### Effective electron mass, mean nearest-neighbour distance and minimum direct gap of crystals that contain selenium

We ran r2SCAN calculations in the unnamed code on 11 crystals that contain selenium, and what you see in the table are the resulting effective electron mass, mean nearest-neighbour distance and minimum direct gap. Calculations of this kind do not show whether all of these crystals can be made, and some of them exist only on paper.

```
crystal          structure  electron mass (mₑ)  mean nearest-neighbour distance (Å)  minimum direct gap (eV)
RbNaSe        half-Heusler               0.304                                 3.27                    2.396
RbCa2AsSe            I-4m2               0.305                                 2.92                    1.155
Ca2Zn3Te3Se2           R3m               0.189                                 2.68                    0.994
Zr3HfSe8             I-42m               0.275                                 2.63                    1.050
MgZn2Te2Se              Cm               0.166                                 2.57                    1.470
ZnPbSe2             Pmn2_1               0.474                                 2.54                    1.921
Zn2CdHgSe4             R3m               0.066                                 2.52                    0.516
Li2PdSe2              Immm               0.316                                 2.49                    1.194
Zn4BeTe2Se3           Imm2               0.147                                 2.47                    1.753
Mg2CdWSe6             Imm2               0.327                                 2.47                    0.535
MoSeO6                Cmmm               0.403                                 1.79                    0.515
```

If you try to match mean nearest-neighbour distance against effective electron mass, nothing systematic comes out here. If you look at ZnPbSe2 and Zn2CdHgSe4, the mean nearest-neighbour distance is close, 2.54 Å versus 2.52 Å, but the effective electron mass is 0.474 mₑ versus 0.066 mₑ, which is a clear difference.